### Elastic constant C44 and maximum zone-centre phonon frequency without LO shift for a set of crystals of three elements

Shown below are 10 crystals of three elements with their elastic constant C44 and maximum zone-centre phonon frequency without LO shift. All values were calculated with BLYP using SIESTA 5.4.2.

| crystal | structure | C44 (GPa) | max. phonon at Γ, no LO shift (cm⁻¹) |
|---|---|---|---|
| Sc2PI3 | P4/mmm | 15.5 | 233.7 |
| Li4CdP2 | R-3m | 8.7 | 405.3 |
| TiSiO4 | F-43m | 33.2 | 1036.6 |
| ZrRuC | P-62m | 108.0 | 366.3 |
| Al4AsP3 | R3m | 41.9 | 437.5 |
| Mg3ZnN | Pm-3m | 58.9 | 486.4 |
| CaZrP2 | R-3m | 56.7 | 316.2 |
| CaZrSb2 | R-3m | 36.4 | 171.9 |
| MgZrN2 | P3m1 | 35.5 | 628.4 |
| PbTiO3 | cubic perovskite | 100.3 | 453.3 |

The maximum zone-centre phonon frequency without LO shift does not follow the elastic constant C44 in any clear way for these crystals. Grouping the table shows a mean elastic constant C44 of 30.7 GPa among the 4 crystals that contain phosphorus and of 62.0 GPa among the remainder. Among these crystals, the elastic constant C44 is highest for ZrRuC and lowest for Li4CdP2, at 108.0 GPa and 8.7 GPa respectively.